Table of mean nearest-neighbour distance and transverse speed of sound for crystals of three elements

The table lists the mean nearest-neighbour distance and transverse speed of sound of 10 crystals of three elements. All values were calculated with PBEsol in the unnamed plane-wave code.

```
crystal                mean nearest-neighbour distance (Å)  transverse speed of sound (km/s)
Al7As6P (R3)                                        2.4265                              3.38
CdPbS2 (C2/m)                                       2.6891                              2.02
GaInO3 (R3c)                                        1.9784                              3.28
Bi4SeS5 (P2_1/m)                                    2.6879                              1.59
In2Ni3Pd (P-6m2)                                    2.5310                              2.23
TiNiSi (half-Heusler)                               2.3889                              4.35
CrWSi4 (C2/m)                                       2.5240                              4.94
ScGaO3 (R-3)                                        1.9676                              4.01
In5AsP4 (I-4)                                       2.5537                              2.51
NbSiC2 (P6_3mc)                                     1.9532                              4.05
```

CdPbS2 came out with the largest mean nearest-neighbour distance (2.6891 Å), while NbSiC2 had the smallest (1.9532 Å). Where the mean nearest-neighbour distance was larger, the transverse speed of sound was mostly lower. An example that did not follow was CrWSi4 against GaInO3. The mean nearest-neighbour distance was 2.5240 Å for CrWSi4 and 1.9784 Å for GaInO3, yet the transverse speed of sound of CrWSi4 (4.94 km/s) was higher than that of GaInO3 (3.28 km/s). TiNiSi compared with ScGaO3 is an exception too. Although the mean nearest-neighbour distance of TiNiSi is larger (2.3889 Å against 1.9676 Å), its transverse speed of sound is higher: 4.35 km/s against 4.01 km/s. With almost equal mean nearest-neighbour distances, 2.5310 Å for In2Ni3Pd and 2.5240 Å for CrWSi4, the two crystals still differed clearly in transverse speed of sound: 2.23 km/s against 4.94 km/s.